### Maximum zone-centre phonon frequency without LO shift, volume per atom and density for a set of crystals that contain germanium

Here we list maximum zone-centre phonon frequency without LO shift, volume per atom and density for 11 crystals that contain germanium. The calculations used PET-MAD-S 1.6 and were run in UPET.

```
crystal             max. phonon at Γ, no LO shift (cm⁻¹)  volume per atom (Å³)  density (g/cm³)
MgAu2GeSe4 (I-42m)                                 276.4                25.303            6.618
TiNbSi2Ge2 (F222)                                  366.0                15.115            6.266
CdGePbS4 (I-4)                                     386.1                28.355            4.354
Ge2SnPb3 (P3m1)                                    203.4                34.060            7.196
K2GeSnI6 (Pm)                                      167.2                43.411            3.944
Ag2HgGeS4 (I-4)                                    348.8                23.263            5.507
NbGe2B (R3m)                                       508.6                15.380            6.721
Ge2SnPb4C3 (P3m1)                                  543.9                22.529            8.320
Ge4Sb2IBr (Cm)                                     171.0                27.860            5.520
CdGePbSe4 (I-4)                                    278.4                31.972            5.254
Li2MoGeSe6 (R-3)                                   313.9                20.222            5.389
```

As a rule of thumb, a higher maximum zone-centre phonon frequency without LO shift comes with a smaller volume per atom in this table. Some crystals do not follow it. The trend does not hold for CdGePbS4 and Li2MoGeSe6. Maximum zone-centre phonon frequency without LO shift: 386.1 cm⁻¹ for CdGePbS4, 313.9 cm⁻¹ for Li2MoGeSe6. Volume per atom: 28.355 Å³ for CdGePbS4, 20.222 Å³ for Li2MoGeSe6. So CdGePbS4 has the higher maximum zone-centre phonon frequency without LO shift, but its volume per atom is larger. Ge2SnPb4C3 and TiNbSi2Ge2 are another exception. Ge2SnPb4C3 has the higher maximum zone-centre phonon frequency without LO shift (543.9 cm⁻¹ against 366.0 cm⁻¹), but its volume per atom is larger: 22.529 Å³ against 15.115 Å³.